Computed density of states near the Fermi level and Fermi velocity: crystals of space group R3m

For 10 crystals of space group R3m, density of states near the Fermi level and Fermi velocity were calculated with LDA in VASP 6.6.1 and are tabulated below. Relaxation of the structures was done earlier with PBE. The mean atomic mass is taken from the formula rather than computed.

```
crystal  mean atomic mass (u)  DOS within 0.2 eV of the Fermi level (states/eV per atom)  mean Fermi velocity (×10⁵ m/s)
HfNbCN                  74.35                                                        0.3                           6.575
HfTiCN                  63.09                                                        0.3                           6.368
SiGe2Pb                 95.14                                                        0.2                           6.239
MgIrP2                  69.62                                                        0.5                           5.141
MgRhP2                  47.29                                                        0.5                           4.931
TaNbSiC                 78.49                                                        0.7                           4.925
TiTaSiC                 67.23                                                        0.6                           4.264
ZrTaSiC                 78.07                                                        0.6                           3.976
MgRuP2                  46.83                                                        0.9                           3.410
MgOsP2                  69.12                                                        0.9                           3.194
```

The highest Fermi velocity belongs to HfNbCN (6.575 ×10⁵ m/s), the lowest to MgOsP2 (3.194 ×10⁵ m/s). A higher density of states near the Fermi level mostly goes with a lower Fermi velocity. This does not hold for HfNbCN and SiGe2Pb. Although HfNbCN has the higher density of states near the Fermi level (0.3 states/eV per atom against 0.2 states/eV per atom), its Fermi velocity of 6.575 ×10⁵ m/s is higher than the 6.239 ×10⁵ m/s of SiGe2Pb. The 4 crystals that contain phosphorus have a mean Fermi velocity of 4.169 ×10⁵ m/s, the others one of 5.391 ×10⁵ m/s.